A table of elastic constant C33 and Young's modulus for crystals that contain niobium

The following table gives calculated values for the elastic constant C33 and Young's modulus of 8 crystals that contain niobium. The calculations were carried out in SIESTA 5.4.2 with AM05. Only the mean atomic mass is not a calculated quantity here, as it follows from the formula.

```
crystal,structure,C33 (GPa),mean atomic mass (u),Young's modulus (GPa)
BaSr2Nb3O9,P-3m1,283.80,49.02,245.6
TaNbC2,P4/mmm,718.83,74.47,527.5
NbP,WC type,417.09,61.94,301.9
LiNbO3,R3c,220.32,29.57,157.4
NbN,WC type,810.45,53.46,560.3
NbP,I4_1md,280.82,61.94,288.3
NbN,I4_1md,660.44,53.46,610.7
NbAs,I4_1md,239.95,83.91,243.0
```

Of the crystals in the table, NbN (WC type) has the highest elastic constant C33, 810.45 GPa, and LiNbO3 has the lowest, 220.32 GPa. There is a general tendency for the elastic constant C33 to be higher where the Young's modulus is higher. Not every crystal fits this picture. For NbP (I4_1md) the Young's modulus is 288.3 GPa, which is higher than the 245.6 GPa of BaSr2Nb3O9, but for BaSr2Nb3O9 the elastic constant C33 is 283.80 GPa, and that of NbP (I4_1md), 280.82 GPa, is lower. The series NbN (I4_1md) 660.44 GPa, NbP (I4_1md) 280.82 GPa, NbAs 239.95 GPa is instructive. Only one element changes, moving down a group of the periodic table, and the elastic constant C33 falls at every step.